### Summary of net spin moment per atom and formation energy for crystals of space group P2/m

Below are 9 crystals of space group P2/m. Their net spin moment per atom and formation energy were calculated using PBEsol as implemented in Quantum ESPRESSO. The mean atomic mass is not a calculated result but follows from the formula.

| crystal | net moment per atom (μB) | mean atomic mass (u) | formation energy (eV/atom) |
|---|---|---|---|
| MnCoSn2 | 0.7 | 87.82 | −0.0716 |
| Fe7Co5Ni2 | 2.1 | 57.35 | −0.0036 |
| SrFeAgO3 | 0.5 | 49.89 | −1.4901 |
| Ni5Pd3 | 0.6 | 76.59 | 0.0483 |
| TaVSe5 | 0.1 | 89.54 | −0.3219 |
| Na3Fe3GeO8 | 0.5 | 29.14 | −1.5224 |
| Cd2FeAgO4 | 0.5 | 56.57 | −0.7899 |
| MnCr3Te4 | 1.8 | 90.17 | 0.0358 |
| Fe3Co4Ni5 | 1.5 | 58.06 | −0.0486 |

- The formation energy generally follows the net spin moment per atom: where one is larger, the other is usually higher.
- One exception is Fe7Co5Ni2, whose net spin moment per atom of 2.1 μB is larger than the 0.6 μB of Ni5Pd3, whilst its formation energy, −0.0036 eV/atom, is lower than 0.0483 eV/atom.
- Fe7Co5Ni2 has the largest net spin moment per atom in the table (2.1 μB), and TaVSe5 the smallest net spin moment per atom (0.1 μB).